## Crystals that contain zinc: densities

Here are the calculated densities of 12 crystals that contain zinc. Method: PBEsol, run in VASP. The mean atomic mass is not a calculated result. It follows from the formula.

```
crystal             mean atomic mass (u)  density (g/cm³)
La2NbZnO6 (P4/mmm)                 53.21            6.969
ZnHg4Te5 (R3m)                    150.57            7.521
MgSc4ZnSe8 (F-43m)                 64.38            4.493
Mg2ZnCdTeSO2 (Pm)                  52.26            4.686
MgZn2GeO4 (Cm)                     36.46            4.948
ZnSiP2 (P4/mmm)                    38.85            4.438
ZnCu2PbS4 (Ama2)                   65.99            5.490
Zn2Cd2TeSe3 (P3m1)                 90.01            5.604
Mg3Zn (P6_3/mmc)                   34.57            2.947
ZnCo3Au3Pd (P4mm)                 117.44           14.061
ZnAg2SiTe4 (I-4)                  102.45            5.873
CdZnS2 (P4/mmm)                    60.48            5.585
```

The density and the mean atomic mass mostly go together: a higher density usually means a higher mean atomic mass. La2NbZnO6 is an exception. Its density is higher than that of ZnCu2PbS4 (6.969 g/cm³ against 5.490 g/cm³), but its mean atomic mass is lower (53.21 u against 65.99 u). ZnCu2PbS4 has heavier atoms but is less dense than La2NbZnO6. The reason is that its atoms take up more room: 20.0 Å³ per atom against 12.7 Å³. Density is mean atomic mass over volume per atom. This also happens for MgZn2GeO4 and MgSc4ZnSe8. MgZn2GeO4 has the higher density, 4.948 g/cm³ compared with 4.493 g/cm³. Still, the mean atomic mass of MgZn2GeO4 is lower, 36.46 u compared with 64.38 u. Although its atoms are heavier, MgSc4ZnSe8 is less dense than MgZn2GeO4. Its volume per atom is 23.8 Å³, against 12.2 Å³ for MgZn2GeO4. Since density is mass per atom over volume per atom, this explains it. Of the crystals, 4 contain magnesium. Their mean density is 4.269 g/cm³, against 6.943 g/cm³ for the others. Across the table, the density ranges from 2.947 g/cm³ for Mg3Zn to 14.061 g/cm³ for ZnCo3Au3Pd.

Whether every crystal here can be made is not clear from these calculations. Some are hypothetical.